# Calculated heat capacity at 300 K, elastic constant C11, bulk modulus and entropy at 298 K of crystals of space group Pm-3m

UPET calculations with PET-OMAD-S gave the heat capacity at 300 K, elastic constant C11, bulk modulus and entropy at 298 K of the 11 crystals of space group Pm-3m tabulated below.

\begin{tabular}{lrrrr}
\hline
crystal & isobaric heat capacity at 300 K (J/(K·mol of atoms)) & C11 (GPa) & bulk modulus (GPa) & entropy at 298 K (J/(K·mol of atoms)) \\
\hline
Sc3InO & 22.4 & 175 & 100.42 & 26.8 \\
Sc3InC & 22.0 & 212 & 99.40 & 26.6 \\
YRh3B & 22.0 & 338 & 187.31 & 29.0 \\
Ca3GeN & 23.1 & 120 & 58.47 & 31.4 \\
Ti3InN & 21.8 & 206 & 146.90 & 26.2 \\
Sr3BiN & 24.3 & 108 & 48.99 & 40.9 \\
MgNi3B & 21.2 & 332 & 156.01 & 26.5 \\
ScIn3N4 & 21.2 & 300 & 183.00 & 22.4 \\
Sc3PbC & 22.0 & 220 & 97.35 & 27.3 \\
MgNi3C & 21.1 & 352 & 183.77 & 25.1 \\
TaO & 20.3 & 533 & 269.38 & 23.1 \\
\hline
\end{tabular}

The bulk modulus ranges from 48.99 GPa for Sr3BiN to 269.38 GPa for TaO. Crystals with a higher bulk modulus mostly have a higher elastic constant C11. Sc3InO is an exception: its bulk modulus is higher than that of Sc3PbC (100.42 GPa against 97.35 GPa), yet its elastic constant C11 is lower (175 GPa against 220 GPa).